Crystals that contain copper: computed longitudinal speed of sound, minimum optical phonon frequency and shear modulus

This entry collects longitudinal speed of sound, minimum optical phonon frequency and shear modulus of 16 crystals that contain copper, each obtained with MACE-MPA-0 in MACE.

```
crystal        structure  longitudinal speed of sound (km/s)  min. optical phonon at Γ (cm⁻¹)  shear modulus (GPa)
Co4CuRu             C2/m                               5.863                            101.1                  100
CoCu           NiAs type                               5.452                             83.7                   71
CoNiCu2             Cmmm                               5.301                             93.9                   68
CuRh                Pmma                               4.843                             98.0                   62
Al2NiCu           P4/mmm                               6.061                            133.7                   51
GaCuSn2O6             R3                               5.747                             59.3                   51
Ni2CuSn             Pmm2                               4.714                             90.7                   49
Nb2CuRu           P4/mmm                               4.788                             67.4                   49
Al2CuRh2            P3m1                               5.220                            126.3                   36
HfCdCu2O4           C2/m                               4.513                             49.6                   28
BaCuRuAs2          I-4m2                               3.701                             66.7                   27
Th2Cu             I4/mcm                               2.911                             40.9                   22
In2CuSbSe2         I-4m2                               3.562                             40.6                   18
CuAu3Sn4            C2/m                               3.050                             33.3                   17
CdCu7O8             P3m1                               4.880                             21.3                   15
InCuPt      half-Heusler                               3.211                            101.2                   10
```

As a rule, though not strictly, shear moduli and longitudinal speeds of sound rise together in this table. The tendency does not hold for HfCdCu2O4 and CdCu7O8. With a higher shear modulus (28 GPa against 15 GPa), HfCdCu2O4 still has a lower longitudinal speed of sound (4.513 km/s against 4.880 km/s). CoCu is also an exception: its shear modulus of 71 GPa is higher than the 51 GPa of Al2NiCu, yet its longitudinal speed of sound of 5.452 km/s is lower than that of Al2NiCu (6.061 km/s). The shear modulus ranges from 10 GPa for InCuPt to 100 GPa for Co4CuRu. The 3 crystals that contain cobalt have a mean shear modulus of 80 GPa, the others one of 33 GPa.